Below are the volume per atom and minimum direct gap of 7 crystals of four elements. These were computed, not measured. We used PBEsol as run in VASP. The mean atomic mass in the table followed directly from each formula.

| crystal | structure | volume per atom (Å³) | mean atomic mass (u) | minimum direct gap (eV) |
|---|---|---|---|---|
| NaTlSb2Te4 | C2/m | 31.669 | 123 | 0.69 |
| PbBiClO2 | Cmcm | 19.136 | 97 | 1.97 |
| Cs2Ge2BrCl5 | Cmmm | 29.263 | 67 | 0.50 |
| Na2Ge2Br3Cl3 | P-4m2 | 29.095 | 54 | 0.20 |
| ZnGa2SnN4 | Pm | 12.387 | 47 | 0.23 |
| Y3Sc2GaN6 | P3m1 | 12.425 | 43 | 0.84 |
| ZrTiGe2O8 | Immm | 10.539 | 34 | 1.39 |

A higher mean atomic mass generally went with a larger volume per atom. This was a tendency, not a strict rule. Compare PbBiClO2 with Cs2Ge2BrCl5. The mean atomic mass of PbBiClO2 was 97 u, that of Cs2Ge2BrCl5 was 67 u. The volume per atom came to 19.136 Å³ and 29.263 Å³. So the volume per atom of PbBiClO2 was smaller, against the tendency. The 3 crystals that contain chlorine had a mean volume per atom of 25.831 Å³. The others averaged 16.755 Å³. The volume per atom ranged from 10.539 Å³ for ZrTiGe2O8 to 31.669 Å³ for NaTlSb2Te4.

These were calculated crystals. The calculations did not show that all can be made, and some exist only on paper.